**Sheets that contain tellurium and their calculated effective hole mass, effective electron mass and band gap**

We used CP2K 2026.2 with LDA to calculate the effective hole mass, effective electron mass and band gap of 9 sheets that contain tellurium, and the table summarizes what came out. The geometries used here come from earlier relaxations with r2SCAN+D3(BJ).

| crystal | form | hole mass (mₑ) | electron mass (mₑ) | band gap (eV) |
|---|---|---|---|---|
| Bi2Te3 | 3 layers | 1.04 | 0.076 | 0.52 |
| GeBiTe3 | 2 layers | 0.51 | 0.091 | 0.63 |
| BiSb5Te9 | single layer | 0.52 | 0.091 | 0.67 |
| In4TeSeS2 | 2 layers | 0.26 | 0.167 | 0.71 |
| Bi3SbTe6 | single layer | 0.44 | 0.088 | 0.79 |
| MoTeS | single layer | 2.94 | 0.662 | 0.92 |
| Ga2TeSe | single layer | 0.19 | 0.148 | 1.17 |
| GaTe | single layer | 0.33 | 0.283 | 1.43 |
| Mo2TeS3 | single layer | 2.15 | 0.503 | 1.45 |

- On the whole, crystals with a larger band gap also tend to have a larger effective electron mass, although the trend is not without exceptions.
- GaTe and MoTeS go against this tendency: with a band gap of 1.43 eV, GaTe exceeds MoTeS (0.92 eV) in this respect, yet its effective electron mass, 0.283 mₑ, is smaller than that of MoTeS, 0.662 mₑ.
- For the 4 crystals that contain bismuth, the mean band gap comes to 0.65 eV, and for the rest it comes to 1.14 eV.